**Results for films that contain tin: surface energy and ionisation energy**

Here are the surface energy and ionisation energy I got for 9 films that contain tin. All values were calculated in Quantum ESPRESSO with PBE.

| crystal | crystal structure | film | surface energy (J/m²) | ionisation energy (eV) |
|---|---|---|---|---|
| GeSnO4(110) | I4_1md | 9.4 Å | 0.8 | 7.93 |
| HfSnO4(100) | P-42_1m | 4.8 Å | 1.1 | 7.77 |
| ZrSnO4(001) | I4_1/amd | 3.4 Å | 1.2 | 6.40 |
| MgSnP2(110) | I-42d | 4.2 Å | 0.6 | 5.67 |
| Cd2SnF6(100) | I4/mmm | 7.9 Å | 0.3 | 5.65 |
| BaAg2SnS4(001) | I222 | 8.3 Å | 0.2 | 5.30 |
| CdSnTe3(11-20) | R3m | 8.8 Å | 0.0 | 4.79 |
| NiSnAs2(11-20) | R3m | 6.0 Å | 0.5 | 4.51 |
| MgSnS2(110) | P4/mmm | 11.2 Å | 0.1 | 3.48 |

The lowest ionisation energy belonged to MgSnS2(110) (3.48 eV) and the highest ionisation energy to GeSnO4(110) (7.93 eV). Crystals with a higher ionisation energy mostly had a higher surface energy as well. One exception was GeSnO4(110): its ionisation energy was higher than that of ZrSnO4(001) (7.93 eV against 6.40 eV), yet its surface energy was lower (0.8 J/m² against 1.2 J/m²). The 3 crystals that contain oxygen had a mean ionisation energy of 7.37 eV, against 4.90 eV for the rest.